Minimum direct gap and ionisation energy of films with (110) faces

The following table contains minimum direct gap and ionisation energy for 10 films with (110) faces. The values were calculated with GPAW at the LDA level. The calculations were performed on structures previously relaxed at the HSE06 level.

| crystal | crystal structure | film | minimum direct gap (eV) | ionisation energy (eV) |
|---|---|---|---|---|
| SiN2(110) | Pa-3 | 7.9 Å | 0.81 | 5.787 |
| AlWO4(110) | C2/m | 14.5 Å | 0.72 | 5.696 |
| Sr2SnO4(110) | Cmce | 13.0 Å | 2.44 | 5.571 |
| Cu2SiS3(110) | Cmc2_1 | 16.3 Å | 1.59 | 5.460 |
| Cs4TlCl5(110) | I4 | 22.7 Å | 3.94 | 5.256 |
| In2GeTe(110) | I-42d | 4.5 Å | 1.29 | 5.082 |
| Ga2GeTe(110) | I-42d | 12.6 Å | 0.57 | 4.780 |
| CdSn4Se5(110) | I4/m | 13.2 Å | 0.69 | 4.514 |
| Pb3TeSe2(110) | P2/m | 3.8 Å | 0.23 | 4.262 |
| Ba3ZnN2O(110) | P4/mmm | 14.4 Å | 0.23 | 2.704 |

The minimum direct gap is mostly larger where the ionisation energy is higher. Against this trend, the minimum direct gap of SiN2(110) (0.81 eV) is smaller than that of Cs4TlCl5(110) (3.94 eV), even though the ionisation energy of SiN2(110) (5.787 eV) is higher than that of Cs4TlCl5(110) (5.256 eV).